## Ionisation energy, electron affinity and minimum direct gap of films with (001) faces

The ionisation energy, electron affinity and minimum direct gap of 7 films with (001) faces were calculated with SIESTA 5.4.2 at the vdW-DF-C09 level and are collected in the table.

```
crystal        crystal structure                     film  ionisation energy (eV)  electron affinity (eV)  minimum direct gap (eV)
CsCl(001)              rock salt                   10.3 Å                     5.5                    0.40                      5.2
NaClO3(001)               P2_1/m                    6.2 Å                     6.6                    1.66                      5.0
Cs2RbBr3(001)                  –  10 Å, Cs at the surface                     5.1                    0.37                      4.8
RbBr(001)                      –  10 Å, Rb at the surface                     5.5                    0.90                      4.6
RbK2Br3(001)                   –   10 Å, K at the surface                     5.7                    1.20                      4.6
RbAg2Br3(001)                  –  10 Å, Ag at the surface                     6.5                    5.11                      1.6
LiBeAs(001)               P4/nmm                    6.1 Å                     3.2                    1.74                      1.6
```

In most cases a crystal with a larger electron affinity has a smaller minimum direct gap. Not every pair fits. NaClO3(001) has an electron affinity of 1.66 eV and RbBr(001) one of 0.90 eV, yet the minimum direct gap of NaClO3(001) (5.0 eV) is larger than that of RbBr(001) (4.6 eV).